None of the numbers in this table were measured. They are the minimum direct gap, density and mean nearest-neighbour distance of 14 crystals that contain selenium, computed with rev-vdW-DF2 in Quantum ESPRESSO. Only the mean atomic mass does not come from the calculations, since it is determined by the formula.

| crystal | structure | minimum direct gap (eV) | density (g/cm³) | mean atomic mass (u) | mean nearest-neighbour distance (Å) |
|---|---|---|---|---|---|
| SnPbSeS | P-6m2 | 0.37 | 5.079 | 109 | 2.714 |
| Sc3GeSbSe7 | P3m1 | 0.95 | 4.977 | 74 | 2.705 |
| ZnSnTeSe | P-6m2 | 0.39 | 4.647 | 98 | 2.665 |
| SnSeS | P3m1 | 1.06 | 5.140 | 77 | 2.656 |
| GeSn2Se6 | P-31m | 0.49 | 5.699 | 87 | 2.641 |
| WMoSe4 | Pmmn | 1.13 | 8.005 | 99 | 2.539 |
| Mo4Te2Se3S3 | P3m1 | 0.78 | 6.502 | 81 | 2.525 |
| AlSe | P-6m2 | 1.88 | 3.490 | 53 | 2.468 |
| WSeS | R3m | 1.74 | 8.440 | 98 | 2.460 |
| MoSeS | R3m | 1.60 | 5.988 | 69 | 2.455 |
| PdPtSe4 | P2_1/c | 0.44 | 7.628 | 103 | 2.443 |
| SiSe2 | I-42d | 2.38 | 3.999 | 62 | 2.310 |
| Cu2WSe2S2 | P2 | 1.42 | 5.564 | 76 | 2.301 |
| Se2C | Cmce | 1.98 | 3.339 | 57 | 1.705 |

There is a general tendency in the table for a higher mean atomic mass to go along with a smaller minimum direct gap. One exception is WSeS. Its mean atomic mass of 98 u is higher than the 74 u of Sc3GeSbSe7, but its minimum direct gap, at 1.74 eV, is larger than that of Sc3GeSbSe7, at 0.95 eV. On average, the minimum direct gap is 0.58 eV for the 4 crystals that contain tin and 1.43 eV for the remaining ones.